Below are calculated maximum atomic spin moment and maximum shift of a host atom for 9 oxygen interstitials. The calculations used PBEsol and ran in the unnamed code.

| crystal | crystal structure | defect | max. spin moment of an atom (μB) | max. shift of a host atom (Å) |
|---|---|---|---|---|
| ZnCoO2 | P-4m2 | O interstitial, cell of 33 atoms | 2.09 | 0.217 |
| Sc2MnPt9 | P4/mmm | O interstitial, cell of 25 atoms | 3.75 | 0.268 |
| BaMnO3 | cubic perovskite | O interstitial, cell of 41 atoms | 2.17 | 0.672 |
| ZnSiO3 | C2/m | O interstitial, cell of 31 atoms | 1.10 | 0.474 |
| MnAlFe2 | Heusler | O interstitial, cell of 33 atoms | 2.06 | 0.330 |
| NbVO4 | Imm2 | O interstitial, cell of 25 atoms | 1.00 | 0.421 |
| CrMo3N4 | P-3m1 | O interstitial, cell of 33 atoms | 1.02 | 0.453 |
| NaMnP | P4/nmm | O interstitial, cell of 25 atoms | 1.82 | 0.071 |
| Cr2CuS4 | spinel | O interstitial, cell of 29 atoms | 2.43 | 0.510 |

At the top for maximum shift of a host atom stands the O interstitial in BaMnO3, with 0.672 Å. At the bottom stands the O interstitial in NaMnP, with 0.071 Å. Does the maximum shift of a host atom follow the maximum atomic spin moment here? Not in any clear way.